Table of calculated Poisson's ratio, formation energy and shear modulus for crystals of three elements

All values of Poisson's ratio, formation energy and shear modulus in the table refer to 15 crystals of three elements and were computed with SevenNet 0.13.0 at the SevenNet-0 level.

```
crystal            Poisson's ratio  formation energy (eV/atom)  shear modulus (GPa)
Mg6GaSn (P4/mmm)            0.4108                     −0.0988                  7.5
Ga2GeS (I-42d)              0.4081                     −0.3093                  8.2
MnCdSe2 (I-42d)             0.3780                     −0.5255                 14.0
YZrPt2 (Amm2)               0.4151                     −1.1237                 21.6
TiNb3Ru4 (P4/mmm)           0.4497                     −0.3550                 24.0
Sb2SeO2 (I4/mmm)            0.3597                     −0.8883                 24.1
Ti3Al2Ga (C2/m)             0.3950                     −0.4868                 26.1
In5AsP4 (Imm2)              0.2893                     −0.2175                 26.9
Al4Ni3Ag (R-3m)             0.3710                     −0.2918                 37.4
ZrNiSi2 (Pmn2_1)            0.3627                     −0.6462                 44.7
V2GeC (R3m)                 0.3867                     −0.5401                 45.3
WSiGe (Pmmn)                0.3673                     −0.2073                 51.2
HfNbO4 (Cmmm)               0.3653                     −2.9630                 61.4
Si3Sn3N8 (C2)               0.3148                     −0.3357                 64.8
Y3NbO7 (Cmmm)               0.2893                     −3.2729                 73.6
```

A lower shear modulus is mostly found in crystals whose Poisson's ratio is higher. For V2GeC and Sb2SeO2 the tendency does not hold. With 0.3867, the Poisson's ratio of V2GeC is higher than the 0.3597 of Sb2SeO2, yet its shear modulus, 45.3 GPa, is higher than 24.1 GPa.

An additional exception appears for HfNbO4 and In5AsP4, where the higher Poisson's ratio belongs to HfNbO4 (0.3653, as opposed to 0.2893) even though the shear modulus of HfNbO4 is higher (61.4 GPa compared with 26.9 GPa). A mean Poisson's ratio of 0.4046 is found for the 3 crystals that contain gallium, against 0.3624 for the remaining crystals. Although Sb2SeO2 and HfNbO4 have nearly the same Poisson's ratio (0.3597 and 0.3653), their shear moduli differ clearly, at 24.1 GPa and 61.4 GPa.